# Calculated maximum shift of a host atom and outward shift of the neighbours for vanadium vacancies in crystals that contain oxygen

Listed below are 9 vanadium vacancies in crystals that contain oxygen. Their maximum shift of a host atom and outward shift of the neighbours were calculated in UPET with PET-OMat-S.

| crystal | crystal structure | defect | max. shift of a host atom (Å) | mean outward shift of neighbours (Å) |
|---|---|---|---|---|
| Na3VO4 | I-42m | V vacancy, cell of 31 atoms | 1.6 | −0.6 |
| Li3VO4 | Pmn2_1 | V vacancy, cell of 31 atoms | 1.7 | −0.4 |
| NbVO5 | Cc | V vacancy, cell of 27 atoms | 1.4 | −0.3 |
| Mg2VBiO6 | Pnma | V vacancy, cell of 39 atoms | 1.4 | −0.2 |
| TaVO5 | Pnma | V vacancy, cell of 27 atoms | 1.8 | −0.1 |
| Li2VAlO4 | P2/m | V vacancy, cell of 31 atoms | 0.2 | 0.1 |
| VSnO4 | Cmmm | V vacancy, cell of 23 atoms | 0.3 | 0.2 |
| TaNbV2O8 | Cmm2 | V vacancy (site 2 of 2), cell of 23 atoms | 0.3 | 0.2 |
| BiVO4 | I4_1/a | V vacancy, cell of 23 atoms | 0.8 | 0.6 |

Maximum shift of a host atom tends to fall as outward shift of the neighbours rises in this table. Against the trend, the V vacancy in BiVO4 has a larger outward shift of the neighbours than the V vacancy in Li2VAlO4, 0.6 Å against 0.1 Å, while its maximum shift of a host atom of 0.8 Å is larger than the 0.2 Å of the V vacancy in Li2VAlO4. The largest maximum shift of a host atom belongs to the V vacancy in TaVO5 at 1.8 Å, the smallest maximum shift of a host atom to the V vacancy in Li2VAlO4 at 0.2 Å.